## Films with (11-20) faces: computed minimum direct gap, electron affinity and ionisation energy

Below are 11 films with (11-20) faces with their minimum direct gap, electron affinity and ionisation energy. The values were calculated with PBEsol+D3(BJ), using SIESTA 5.4.2.

| crystal | crystal structure | film | minimum direct gap (eV) | electron affinity (eV) | ionisation energy (eV) |
|---|---|---|---|---|---|
| RbLaF4(11-20) | R-3m | 8.3 Å | 6.2 | 0.65 | 6.84 |
| LaAgF4(11-20) | R-3m | 4.1 Å | 3.7 | 2.95 | 6.69 |
| Zn3Cd2S5(11-20) | R3m | 3.9 Å | 2.9 | 3.41 | 6.29 |
| Zn2AsBr(11-20) | R3m | 4.1 Å | 2.8 | 2.98 | 5.63 |
| MgZnO2(11-20) | P3m1 | 8.2 Å | 2.2 | 3.39 | 5.63 |
| CdS(11-20) | wurtzite | 8.3 Å | 2.1 | 4.01 | 6.10 |
| KBiS2(11-20) | R-3m | 8.3 Å | 2.0 | 2.46 | 4.40 |
| MgHgS2(11-20) | R3m | 8.1 Å | 1.9 | 4.26 | 6.16 |
| Sr2IN(11-20) | R-3m | 7.9 Å | 1.3 | 1.17 | 2.47 |
| AlInP2(11-20) | R3m | 6.1 Å | 0.6 | 4.84 | 5.37 |
| In2S3(11-20) | R-3c | 9.9 Å | 0.5 | 5.53 | 6.07 |

As a tendency, a larger minimum direct gap goes with a higher ionisation energy. KBiS2(11-20) and In2S3(11-20) go against this. The minimum direct gap of KBiS2(11-20) is larger (2.0 eV against 0.5 eV), but its ionisation energy is lower (4.40 eV against 6.07 eV). The ionisation energy is highest for RbLaF4(11-20) (6.84 eV) and lowest for Sr2IN(11-20) (2.47 eV).